### Comparison of mean nearest-neighbour distance and surface energy across films with (0001) faces

Calculations with MACE-MPA-0 in MACE 0.3.16 were carried out for 13 films with (0001) faces, and the resulting mean nearest-neighbour distance and surface energy are tabulated below.

```json
[
  {"crystal": "TiNi3(0001)", "crystal structure": "P6_3/mmc", "film": "14.6 Å", "mean nearest-neighbour distance (Å)": 2.5019, "surface energy (J/m²)": 1.944},
  {"crystal": "CO2(0001)", "crystal structure": "P3_121", "film": "6.1 Å", "mean nearest-neighbour distance (Å)": 1.3205, "surface energy (J/m²)": -1.020},
  {"crystal": "Co3Mo(0001)", "crystal structure": "P6_3/mmc", "film": "4.0 Å", "mean nearest-neighbour distance (Å)": 2.4852, "surface energy (J/m²)": 2.410},
  {"crystal": "Ga3Pt2(0001)", "crystal structure": "P-3m1", "film": "10.4 Å", "mean nearest-neighbour distance (Å)": 2.5996, "surface energy (J/m²)": 0.919},
  {"crystal": "In3Ag2(0001)", "crystal structure": "P-3m1", "film": "5.8 Å", "mean nearest-neighbour distance (Å)": 2.9365, "surface energy (J/m²)": 0.431},
  {"crystal": "SiO2(0001)", "crystal structure": "P3_121", "film": "7.3 Å", "mean nearest-neighbour distance (Å)": 1.5922, "surface energy (J/m²)": 2.197},
  {"crystal": "Ti2O3(0001)", "crystal structure": "R-3c", "film": "9.3 Å", "mean nearest-neighbour distance (Å)": 1.9335, "surface energy (J/m²)": 1.190},
  {"crystal": "Ti(0001)", "crystal structure": "P6/mmm", "film": "13.2 Å", "mean nearest-neighbour distance (Å)": 2.6964, "surface energy (J/m²)": 2.394},
  {"crystal": "Na3Sb(0001)", "crystal structure": "P6_3/mmc", "film": "9.5 Å", "mean nearest-neighbour distance (Å)": 3.1285, "surface energy (J/m²)": 0.247},
  {"crystal": "Pt2Si3(0001)", "crystal structure": "P6_3/mmc", "film": "18.2 Å", "mean nearest-neighbour distance (Å)": 2.4437, "surface energy (J/m²)": 1.307},
  {"crystal": "NbC(0001)", "crystal structure": "P6_3/mmc", "film": "8.9 Å", "mean nearest-neighbour distance (Å)": 2.1315, "surface energy (J/m²)": 2.029},
  {"crystal": "WMo3(0001)", "crystal structure": "R-3m", "film": "5.5 Å", "mean nearest-neighbour distance (Å)": 2.5598, "surface energy (J/m²)": 3.356},
  {"crystal": "Al2O3(0001)", "crystal structure": "R-3c", "film": "6.5 Å", "mean nearest-neighbour distance (Å)": 1.7898, "surface energy (J/m²)": 1.446}
]
```

The largest mean nearest-neighbour distance in the table is found for Na3Sb(0001), at 3.1285 Å, and the smallest mean nearest-neighbour distance for CO2(0001), at 1.3205 Å. When the surface energy is compared with the mean nearest-neighbour distance, no consistent pattern is found for these crystals.